**Crystals that contain zinc: band gaps**

What follows is a table of 12 crystals that contain zinc. The band gaps in it were calculated at the PBE0 level with VASP. Before these calculations, the structures had been relaxed with a different method, PBEsol. The mean atomic mass column needs no calculation at all, since the formula fixes it.

```
crystal,mean atomic mass (u),band gap (eV)
MgZnCd2Te4 (Cm),103.1,2.579
ZnTe (wurtzite),96.5,2.963
Zn4Te2SeS (Amm2),78.5,2.317
ZnPbO2 (P4/nmm),76.1,2.410
MgZnSe2 (Pmc2_1),61.9,3.694
HfZnO3 (R3c),58.4,6.165
MgZn3Se2S2 (R3m),55.3,3.461
ZnGa2S4 (Aem2),47.6,3.886
ZnO (rock salt),40.7,3.396
ZnSiN2 (Pna2_1),30.4,5.685
CaMgZnO3 (P3m1),29.6,4.137
Mg3ZnO4 (P4/mmm),25.3,5.190
```

On the whole, band gap and mean atomic mass move in opposite directions here. Where the band gap is larger, the mean atomic mass is usually lower. HfZnO3 and ZnO go against the trend. The band gap is larger for HfZnO3 (6.165 eV versus 3.396 eV), but the mean atomic mass of HfZnO3 (58.4 u) is higher than that of ZnO (40.7 u).